### Calculated minimum optical phonon frequency and volume per atom of crystals of three elements

For 7 crystals of three elements, the table gives the minimum optical phonon frequency and volume per atom obtained from PET-MAD-S 1.6 calculations in UPET.

```
crystal,structure,min. optical phonon at Γ (cm⁻¹),volume per atom (Å³)
Mg2AsF,R3m,-155.45,18.38
KAsTe2,P4/mbm,-128.81,34.24
NbMoTe3,P2_1/m,65.16,24.57
Ca2MgF6,P-3m1,75.00,12.30
HfTa3C4,Pmmm,75.25,11.39
NbRu2Mo,P4/mmm,89.21,15.20
Si5GeN8,Pm,155.53,10.70
```

Where the minimum optical phonon frequency is higher, the volume per atom is usually smaller. Compare KAsTe2 and Mg2AsF. Although the minimum optical phonon frequency of KAsTe2 is higher (−128.81 cm⁻¹ against −155.45 cm⁻¹), its volume per atom (34.24 Å³) is larger than the 18.38 Å³ of Mg2AsF. For reading the table: a negative phonon frequency represents an imaginary one. The presence of such a frequency means the structure is not stable in this form.